**Table of density of states near the Fermi level and formation energy for crystals that contain rhodium**

Calculations with PBE, performed in CP2K 2026.2, yield the density of states near the Fermi level and formation energy of the 10 crystals that contain rhodium listed below.

| crystal | structure | DOS within 0.2 eV of the Fermi level (states/eV per atom) | formation energy (eV/atom) |
|---|---|---|---|
| RhRu5 | P-6m2 | 0.9 | 0.000 |
| Rh3Mo | P6_3/mmc | 0.8 | -0.238 |
| Rh3W | P6_3/mmc | 0.7 | -0.269 |
| Li2ScVRh4 | R-3m | 0.6 | -0.497 |
| BaSrRhO4 | I4mm | 0.5 | -1.925 |
| PtRhPb4 | I422 | 0.5 | -0.064 |
| Li2ScNbRh4 | R-3m | 0.5 | -0.540 |
| Li2ScTaRh4 | R-3m | 0.5 | -0.598 |
| Al3Rh2Ir | Cmmm | 0.3 | -0.999 |
| Al3PtRh2 | Cmmm | 0.3 | -1.003 |

The density of states near the Fermi level and the formation energy tend to rise together across the table. Of Li2ScVRh4 and PtRhPb4, it is Li2ScVRh4 that has the higher density of states near the Fermi level (0.6 states/eV per atom, against 0.5 states/eV per atom for PtRhPb4). Its formation energy, however, is lower: -0.497 eV/atom against -0.064 eV/atom. The tendency is also violated by BaSrRhO4 relative to Al3Rh2Ir. With 0.5 states/eV per atom, the density of states near the Fermi level of BaSrRhO4 is higher than the 0.3 states/eV per atom of Al3Rh2Ir, whereas the formation energy of BaSrRhO4 is lower, at -1.925 eV/atom against -0.999 eV/atom.